**Worked example with crystals that contain scandium: density and mean nearest-neighbour distance**

Below you will find 6 crystals that contain scandium. Their density and mean nearest-neighbour distance were calculated with PBE+U, and Quantum ESPRESSO 7.5 was the program used. The mean atomic mass in the table is not a calculated result. It follows directly from the chemical formula.

| crystal | structure | mean atomic mass (u) | density (g/cm³) | mean nearest-neighbour distance (Å) |
|---|---|---|---|---|
| Sc2Si2O7 | C2/m | 23 | 3.3 | 1.723 |
| Sc2TiSiO7 | Cm | 25 | 3.3 | 1.790 |
| Sc2Ti2O7 | C2/m | 27 | 3.3 | 1.889 |
| ScCuS2 | P3m1 | 43 | 3.8 | 2.380 |
| ScInCu2O4 | C2/m | 44 | 5.3 | 1.945 |
| ScCuTe2 | P3m1 | 91 | 5.6 | 2.690 |

Among these crystals, ScCuTe2 has the largest mean nearest-neighbour distance (2.690 Å). The smallest value, 1.723 Å, is found for Sc2Si2O7. Next, compare mean atomic mass and mean nearest-neighbour distance. In this table, a higher mean atomic mass usually goes along with a larger mean nearest-neighbour distance. Looking closely, ScInCu2O4 and ScCuS2 do not fit the pattern. The mean atomic mass is 44 u for ScInCu2O4 and 43 u for ScCuS2, while the mean nearest-neighbour distance is 1.945 Å for ScInCu2O4 and 2.380 Å for ScCuS2, so the mean nearest-neighbour distance of ScInCu2O4 is smaller.